The following table covers 13 crystals that contain gallium and gives their band gaps as calculated with PBEsol in CP2K. We take the mean atomic mass from the formula. It is not a calculation result.

<table>
<tr><th>crystal</th><th>mean atomic mass (u)</th><th>band gap (eV)</th></tr>
<tr><td>GaInO3 (P6_3/mmc)</td><td>47</td><td>1.39</td></tr>
<tr><td>YGaN2 (P3m1)</td><td>47</td><td>0.88</td></tr>
<tr><td>AlGaIn2O4 (P-3m1)</td><td>49</td><td>0.00</td></tr>
<tr><td>AlGaAsP (P-4m2)</td><td>51</td><td>1.05</td></tr>
<tr><td>SrGaGeH (P3m1)</td><td>58</td><td>0.35</td></tr>
<tr><td>Ga4As2PN (Aem2)</td><td>59</td><td>0.32</td></tr>
<tr><td>GaAlAs2 (P-4m2)</td><td>62</td><td>0.82</td></tr>
<tr><td>Ga5InAs3P3 (Pm)</td><td>65</td><td>0.65</td></tr>
<tr><td>La2GaNi8Cu (P-6m2)</td><td>73</td><td>0.00</td></tr>
<tr><td>GaBSb2 (P-4m2)</td><td>81</td><td>0.00</td></tr>
<tr><td>Ga4Sb3P (Amm2)</td><td>84</td><td>0.00</td></tr>
<tr><td>Ga3BSb4 (R3m)</td><td>88</td><td>0.00</td></tr>
<tr><td>GaSb (P4/mmm)</td><td>96</td><td>0.00</td></tr>
</table>

In general, where the band gap is larger, the mean atomic mass is lower. Ga5InAs3P3 and AlGaIn2O4 go the other way. Ga5InAs3P3 has the larger band gap, 0.65 eV against 0.00 eV, and still its mean atomic mass is higher, 65 u against 49 u. The 4 crystals that contain antimony have a mean band gap of 0.00 eV, the others 0.61 eV.

Whether all of these crystals can be made lies outside what these calculations show, and some of them exist only on paper.